Table of volume per atom and density of states near the Fermi level for crystals that contain tin

11 crystals that contain tin listed. Their volume per atom and density of states near the Fermi level were calculated with PBE+rVV10L, run in VASP 6.6.1.

| crystal | structure | volume per atom (Å³) | DOS within 0.2 eV of the Fermi level (states/eV per atom) |
|---|---|---|---|
| V3Ge4Sn | P-43m | 24.46 | 1.042 |
| HfSnSe4 | P4/mmm | 24.77 | 0.584 |
| SnTeSe | P-3m1 | 29.31 | 0.476 |
| IrSn2 | fluorite | 21.84 | 0.459 |
| AuSn | NiAs type | 23.31 | 0.327 |
| SnH | P4_2/mmc | 16.51 | 0.301 |
| CdSnSb2 | P3m1 | 35.62 | 0.282 |
| Cu3Sn | Pmmn | 14.40 | 0.272 |
| CaLi4CdSn2 | R-3m | 20.27 | 0.266 |
| Cu3Sn | P6_3/mmc | 14.40 | 0.263 |
| SnO2 | fluorite | 11.26 | 0.013 |

Trend: higher density of states near the Fermi level, larger volume per atom. It holds for most rows, not all. One case that does not fit: V3Ge4Sn against CdSnSb2. The density of states near the Fermi level of V3Ge4Sn is higher (1.042 states/eV per atom against 0.282 states/eV per atom). Its volume per atom is smaller (24.46 Å³ against 35.62 Å³). The density of states near the Fermi level of V3Ge4Sn is the highest here, 1.042 states/eV per atom. That of SnO2 is the lowest, 0.013 states/eV per atom.